Here are 7 point defects in crystals that contain oxygen with their maximum atomic spin moment and maximum gap near the Fermi level. None of these numbers were measured. They come from r2SCAN calculations run in VASP. The structures themselves were not relaxed here. That was done before, with PBEsol.

| crystal | crystal structure | defect | max. spin moment of an atom (μB) | max. gap near the Fermi level (eV) |
|---|---|---|---|---|
| SiGe3O8 | C2 | 12.5% Cl | 0.343 | 1.439 |
| YTaO4 | P2/c | Ta interstitial, cell of 25 atoms | 0.338 | 2.713 |
| GeSn3O8 | Pmmm | Sn vacancy (site 3 of 3), cell of 23 atoms | 0.514 | 1.122 |
| AlGaIn2O6 | P-6m2 | Cd-doped, cell of 30 atoms | 0.098 | 2.286 |
| CdAs2O6 | P-31m | Si-doped, cell of 27 atoms | 0.098 | 2.922 |
| Al2GaInO6 | R3 | Sn-doped, cell of 40 atoms | 0.306 | 3.208 |
| BaSnO3 | cubic perovskite | Tl-doped, cell of 40 atoms | 0.349 | 0.992 |

As a rule, the maximum atomic spin moment goes down as the maximum gap near the Fermi level goes up. It is a tendency, not a law. Sn-doped Al2GaInO6 and Cd-doped AlGaIn2O6 go against the trend. The maximum gap near the Fermi level is 3.208 eV for Sn-doped Al2GaInO6 and 2.286 eV for Cd-doped AlGaIn2O6. But the maximum atomic spin moment is 0.306 μB for Sn-doped Al2GaInO6 and 0.098 μB for Cd-doped AlGaIn2O6, so it is larger for Sn-doped Al2GaInO6. Sn-doped Al2GaInO6 has the largest maximum gap near the Fermi level in the table, at 3.208 eV. Tl-doped BaSnO3 has the smallest, at 0.992 eV.